Consider the 19 crystals of two elements in the table below, whose density and mean nearest-neighbour distance have been obtained from r2SCAN+rVV10 calculations run in the unnamed plane-wave code. The mean atomic mass is fixed by the formula, so it is not among the calculated results.

| crystal | mean atomic mass (u) | density (g/cm³) | mean nearest-neighbour distance (Å) |
|---|---|---|---|
| BaI2 (R-3m) | 130 | 4.29 | 3.454 |
| CdI2 (P6_3mc) | 122 | 5.65 | 2.995 |
| AgPd (P4/nmm) | 107 | 11.32 | 2.784 |
| Al3Pt (Cu3Au type) | 69 | 7.78 | 2.752 |
| Pd4W (I4/m) | 122 | 13.83 | 2.705 |
| CoSn2 (I4/mcm) | 99 | 9.22 | 2.703 |
| NiPt (P4/mmm) | 127 | 16.26 | 2.609 |
| NiGe (CsCl type) | 66 | 8.72 | 2.533 |
| TaP (I4_1md) | 106 | 11.25 | 2.520 |
| PtSe2 (CdI2 type) | 118 | 9.23 | 2.514 |
| NbSi2 (Cmcm) | 50 | 5.53 | 2.513 |
| PdSi2 (fluorite) | 54 | 5.66 | 2.493 |
| SiSn (Imm2) | 73 | 4.30 | 2.476 |
| VSi2 (Cmcm) | 36 | 4.63 | 2.443 |
| Al2Ni (antifluorite) | 38 | 4.19 | 2.438 |
| SiGe (P-6m2) | 50 | 3.95 | 2.377 |
| SnO (Pnma) | 67 | 5.80 | 2.113 |
| CoF2 (rutile) | 32 | 4.70 | 1.992 |
| SiC (P3m1) | 20 | 3.07 | 1.801 |

There is a general tendency for the mean atomic mass to be higher in crystals whose mean nearest-neighbour distance is larger, even if not every pair follows it. Al3Pt and PtSe2 go against this tendency. Al3Pt has the larger mean nearest-neighbour distance (2.752 Å against 2.514 Å), yet its mean atomic mass is lower: 69 u against 118 u.

Of all the crystals in the table, BaI2 has the largest mean nearest-neighbour distance, 3.454 Å, and SiC the smallest, 1.801 Å. Although the mean nearest-neighbour distance of NiGe (2.533 Å) is close to that of PtSe2 (2.514 Å), the two crystals differ clearly in mean atomic mass, with 66 u and 118 u.